### Crystals that contain lithium: calculated formation energy, volume per atom and density

This table gathers calculated values of formation energy, volume per atom and density for 18 crystals that contain lithium. The calculations used SevenNet-0 and were run in SevenNet. We list the mean atomic mass for reference. It follows from the formula.

\begin{tabular}{lrrrr}
\hline
crystal & mean atomic mass (u) & formation energy (eV/atom) & volume per atom (Å³) & density (g/cm³) \\
\hline
Li2PbO2 (C2/c) & 50.6 & -1.449 & 15.08 & 5.57 \\
Li2TaSe2 (P-4m2) & 70.6 & -0.502 & 20.61 & 5.68 \\
Li2MgSnS4 (Pc) & 35.6 & -1.050 & 22.87 & 2.59 \\
LiMg14Sn (Amm2) & 29.1 & -0.041 & 22.65 & 2.14 \\
Na2LiSbO4 (P-6m2) & 29.8 & -1.360 & 13.49 & 3.67 \\
KLiSe2 (P6\_3/mmc) & 51.0 & -0.892 & 28.03 & 3.02 \\
LiLaPbP2 (Pmmm) & 83.0 & -0.706 & 22.75 & 6.06 \\
Li4Te6CO (P-62m) & 68.4 & -0.237 & 23.94 & 4.75 \\
LiTiO2 (R3m) & 21.7 & -2.598 & 9.59 & 3.76 \\
LiCuO2 (C2/m) & 25.6 & -1.119 & 9.76 & 4.36 \\
Li2VCoS4 (C2/m) & 31.5 & -0.892 & 14.93 & 3.50 \\
LiTi2BiO6 (Pmm2) & 40.8 & -2.504 & 13.70 & 4.94 \\
Li4Mg (C2/m) & 10.4 & -0.020 & 19.97 & 0.87 \\
LiSc4Pb (P-6m2) & 65.7 & -0.125 & 23.49 & 4.64 \\
LiMg14Ga (Amm2) & 26.1 & -0.026 & 22.08 & 1.96 \\
Li4H3BrO3 (P2\_1/m) & 14.4 & -1.621 & 12.47 & 1.92 \\
LiHf2AlO6 (P4/mmm) & 48.7 & -2.423 & 13.10 & 6.17 \\
LiTa2AgO6 (Cmmm) & 57.3 & -2.331 & 12.13 & 7.84 \\
\hline
\end{tabular}

The density is highest for LiTa2AgO6 (7.84 g/cm³) and lowest for Li4Mg (0.87 g/cm³). Crystals with a higher mean atomic mass tend to have a higher density as well. The trend does not hold for Li2MgSnS4 and LiCuO2. Although Li2MgSnS4 has the higher mean atomic mass (35.6 u versus 25.6 u), its density of 2.59 g/cm³ is lower than the 4.36 g/cm³ of LiCuO2. Comparing Li2MgSnS4 and LiCuO2, the heavier atoms of Li2MgSnS4 are more than offset by the room they occupy: the volume per atom is 22.87 Å³ against 9.76 Å³. This is why Li2MgSnS4 is less dense. The mean density comes to 1.89 g/cm³ across the 4 crystals that contain magnesium, and to 4.71 g/cm³ across the others.